For 8 films that contain nitrogen, mean nearest-neighbour distance and surface energy were computed at the PBE level with Quantum ESPRESSO 7.5, as listed below.

```
crystal	crystal structure	film	mean nearest-neighbour distance (Å)	surface energy (J/m²)
YN(110)	rock salt	20.8 Å	2.3540	2.143
InN(001)	rock salt	9.4 Å	2.3306	0.743
Hf3TiC2N2(110)	P4mm	6.8 Å	2.1791	1.464
Zr2TiNbN4(010)	C2/m	4.7 Å	2.1389	2.522
ZrTiNb2N4(010)	C2/m	7.8 Å	2.0715	2.487
GaInN2(010)	Pmc2_1	17.7 Å	2.0082	1.367
Sc2AlInN4(11-20)	P3m1	5.2 Å	1.9798	1.434
ZnGeN2(010)	Pna2_1	9.7 Å	1.8802	1.558
```

No clear relation between mean nearest-neighbour distance and surface energy appears in this table.